### The distance to the site's neighbours and substitution energy of point defects in crystals that contain manganese as calculated

This table holds calculated distance to the site's neighbours and substitution energy for 8 point defects in crystals that contain manganese. I ran the calculations in MACE 0.3.16 at the MACE-MPA-0 level.

```
crystal    crystal structure                             defect  mean distance to neighbours (Å)  substitution energy (eV)
MnAlGe                P4/nmm         In-doped, cell of 24 atoms                           2.7717                     1.075
MnGaCo2              Heusler         Cr-doped, cell of 32 atoms                           2.4706                     0.631
MnB2                  P6/mmm         Mo-doped, cell of 24 atoms                           2.2938                     0.314
MnFeNi6                Fm-3m         Zn-doped, cell of 32 atoms                           2.5203                     0.044
Li3LaMn2              P6/mmm          Y-doped, cell of 36 atoms                           3.0063                     0.016
Mn2Co21B6              Fm-3m         Fe-doped, cell of 29 atoms                           2.5056                    -0.035
Mn3Ga                  Fm-3m         Fe-doped, cell of 32 atoms                           2.5364                    -0.140
MnPTe3                     –  Si-doped, sheet, cell of 30 atoms                           2.4425                    -0.786
```

The distance to the site's neighbours ranges from 2.2938 Å for Mo-doped MnB2 to 3.0063 Å for Y-doped Li3LaMn2. I see no clear relation between the substitution energy and the distance to the site's neighbours in this table. The defects carry no charge, and each energy assumes that atoms are exchanged with the pure elements.